## Estimated Vickers hardness, Debye temperature and minimum direct gap of crystals that contain antimony

This table holds 8 crystals that contain antimony. For each one it gives the estimated Vickers hardness, Debye temperature and minimum direct gap, as calculated with r2SCAN in VASP.

```json
[
  {"crystal": "AlInSbAs", "structure": "Pm", "estimated Vickers hardness (GPa)": 4.56, "elastic Debye temperature (K)": 269, "minimum direct gap (eV)": 0.437},
  {"crystal": "AlGa2Sb3", "structure": "C222_1", "estimated Vickers hardness (GPa)": 5.09, "elastic Debye temperature (K)": 277, "minimum direct gap (eV)": 0.850},
  {"crystal": "Al4Sb3P", "structure": "Pmm2", "estimated Vickers hardness (GPa)": 5.47, "elastic Debye temperature (K)": 337, "minimum direct gap (eV)": 0.974},
  {"crystal": "Ga4SbAs2P", "structure": "P-42m", "estimated Vickers hardness (GPa)": 6.89, "elastic Debye temperature (K)": 343, "minimum direct gap (eV)": 0.527},
  {"crystal": "Al6SbAs5", "structure": "P3m1", "estimated Vickers hardness (GPa)": 6.41, "elastic Debye temperature (K)": 383, "minimum direct gap (eV)": 1.277},
  {"crystal": "Ga4SbP3", "structure": "P6_3mc", "estimated Vickers hardness (GPa)": 7.50, "elastic Debye temperature (K)": 385, "minimum direct gap (eV)": 0.862},
  {"crystal": "Al4SbAs2P", "structure": "P3m1", "estimated Vickers hardness (GPa)": 6.19, "elastic Debye temperature (K)": 389, "minimum direct gap (eV)": 0.929},
  {"crystal": "Ga6SbAsP4", "structure": "C222", "estimated Vickers hardness (GPa)": 7.70, "elastic Debye temperature (K)": 390, "minimum direct gap (eV)": 1.145}
]
```

The table shows a trend. When the Debye temperature is higher, the estimated Vickers hardness is mostly higher too. Compare Al4SbAs2P and Ga4SbAs2P: Debye temperature 389 K and 343 K, estimated Vickers hardness 6.19 GPa and 6.89 GPa. Here the crystal with the higher Debye temperature has the lower estimated Vickers hardness, against the trend.

The Debye temperature averages 369 K over the 5 crystals that contain phosphorus. Over the other crystals it averages 310 K. Al4SbAs2P and Ga6SbAsP4 are close in Debye temperature, with 389 K and 390 K. In estimated Vickers hardness they are far apart, at 6.19 GPa and 7.70 GPa. The Debye temperature is highest for Ga6SbAsP4 (390 K) and lowest for AlInSbAs (269 K).